For 15 crystals that contain yttrium, the table shows band gap and formation energy. These are results of PBEsol calculations run in ABINIT 10.8.3. The column of mean atomic mass needs no calculation, only the formula.

\begin{tabular}{lrrrr}
\hline
crystal & structure & mean atomic mass (u) & band gap (eV) & formation energy (eV/atom) \\
\hline
Y3TaO7 & Cmcm & 51 & 3.51 & -3.505 \\
YAl5N6 & P3m1 & 26 & 2.54 & -1.406 \\
Y2GaInO6 & P-6m2 & 46 & 2.29 & -2.700 \\
YNbO4 & P2\_1/c & 41 & 2.20 & -3.152 \\
Y3TaO7 & Cmme & 51 & 2.02 & -3.264 \\
YSc2InN4 & Cmmm & 44 & 0.71 & -1.421 \\
YSc2GaN4 & P1 & 38 & 0.67 & -1.485 \\
YScAlN3 & Imm2 & 34 & 0.48 & -1.594 \\
YSc2GaN4 & Cmmm & 38 & 0.43 & -1.490 \\
LiYAuP2 & Pmmm & 71 & 0.00 & -0.808 \\
YCrGe3 & P6\_3/mmc & 72 & 0.00 & -0.412 \\
LuY & R-3m & 132 & 0.00 & 0.041 \\
YHf2 & R-3m & 149 & 0.00 & 0.122 \\
CaYMg4 & P-6m2 & 38 & 0.00 & -0.096 \\
YPd2Si2 & I4/mmm & 72 & 0.00 & -1.012 \\
\hline
\end{tabular}

The formation energy hardly differs between YAl5N6 and YSc2InN4, -1.406 eV/atom and -1.421 eV/atom. Their band gap does: 2.54 eV and 0.71 eV. Broadly, as the formation energy rises here, the band gap falls. One exception: YAl5N6 has a higher formation energy than YScAlN3, -1.406 eV/atom against -1.594 eV/atom, but a larger band gap, 2.54 eV against 0.48 eV. Likewise for Y2GaInO6 and Y3TaO7 (Cmme). The formation energy of Y2GaInO6 is higher (-2.700 eV/atom against -3.264 eV/atom), but its band gap is larger (2.29 eV against 2.02 eV).

A calculated crystal is not necessarily one that can be made, and some of those here exist only on paper.